For 8 point defects in crystals that contain silicon, the outward shift of the neighbours and gap between filled and empty levels given below were calculated with PBE in GPAW 26.7.0.

```
crystal  crystal structure                                                                                                 defect  mean outward shift of neighbours (Å)  gap between filled and empty levels (eV)
Si3Ge                 P3m1  Ge-on-Si antisite (next to 1 Ge and 3 Si), −1.5% biaxial strain in the (0001) plane, cell of 36 atoms                                 0.042                                     0.383
Si3Sn                  R3m                                                                    Si-on-Sn antisite, cell of 28 atoms                                -0.180                                     0.345
Si5Ge                 P3m1                                                            Si vacancy (site 3 of 10), cell of 47 atoms                                 0.413                                     0.253
SiGe3                 R-3m                            Ge-on-Si antisite, +1% biaxial strain in the (0001) plane, cell of 32 atoms                                 0.038                                     0.176
SiGe                    Pm                                                             Ge vacancy (site 1 of 8), cell of 31 atoms                                -0.110                                     0.000
Si7Ge5                  Cm                                                             Ge vacancy (site 2 of 5), cell of 23 atoms                                -0.053                                     0.000
Si2GeN4                 Pm                                                             Si vacancy (site 4 of 4), cell of 27 atoms                                 0.434                                     0.000
Si7Ge3                  Cm                                                             Si vacancy (site 1 of 7), cell of 29 atoms                                -0.448                                     0.000
```

Ranked by outward shift of the neighbours, the crystals show no orderly sequence in gap between filled and empty levels.